## Crystals of the CsCl type: bulk modulus, lattice parameter a and Young's modulus

Listed here are 9 crystals of the CsCl type together with their bulk modulus, lattice parameter a and Young's modulus, each obtained from an LDA calculation in VASP 6.6.1.

| crystal | bulk modulus (GPa) | a (Å) | Young's modulus (GPa) |
|---|---|---|---|
| MgSc | 55.7 | 3.5150 | 76 |
| TiZn | 138.9 | 3.0670 | 157 |
| TiRu | 248.1 | 3.0238 | 306 |
| AlIr | 259.7 | 2.9779 | 271 |
| AlRh | 225.2 | 2.9536 | 269 |
| BeAu | 179.4 | 2.9090 | 151 |
| AlCo | 207.5 | 2.7987 | 309 |
| BePd | 206.9 | 2.7776 | 201 |
| FeCo | 247.8 | 2.7630 | 258 |

Crystals with a higher bulk modulus tend to have a higher Young's modulus as well, though the trend is not strict. Compare AlIr with AlCo. The former has the higher bulk modulus, 259.7 GPa against 207.5 GPa, but its Young's modulus is lower, 271 GPa against 309 GPa. The crystals AlCo and BePd have nearly the same bulk modulus, 207.5 GPa and 206.9 GPa, but their Young's modulus differs clearly, at 309 GPa and 201 GPa. Taking only the 3 crystals that contain aluminium, the Young's modulus averages 283 GPa, whereas the others average 192 GPa. No crystal here exceeds AlCo in Young's modulus, and none falls below MgSc, whose value of 76 GPa compares with 309 GPa for AlCo.